### Table of band gap and formation energy for crystals of space group Pmm2 that contain lead

The following table holds calculated values of the band gap and formation energy for 9 crystals of space group Pmm2 that contain lead. The calculations were done with PBEsol in the unnamed plane-wave code.

| crystal | band gap (eV) | formation energy (eV/atom) |
|---|---|---|
| BaSrHfPbO6 | 1.76 | -2.56 |
| LaNbPb2S5O | 0.82 | -1.10 |
| SrZr2PbS6 | 0.59 | -1.40 |
| LaNbPb2S6 | 0.26 | -0.89 |
| HgPbSeS | 0.26 | -0.21 |
| CdAg5Pb2 | 0.00 | 0.05 |
| Ge2SnPb | 0.00 | 0.18 |
| SnPbTeS | 0.00 | -0.35 |
| CdPbTeS | 0.00 | -0.35 |

Where the band gap is larger, the formation energy is mostly lower. An exception is seen with HgPbSeS and SnPbTeS: HgPbSeS has the larger band gap (0.26 eV against 0.00 eV), yet its formation energy (-0.21 eV/atom) is higher than that of SnPbTeS (-0.35 eV/atom).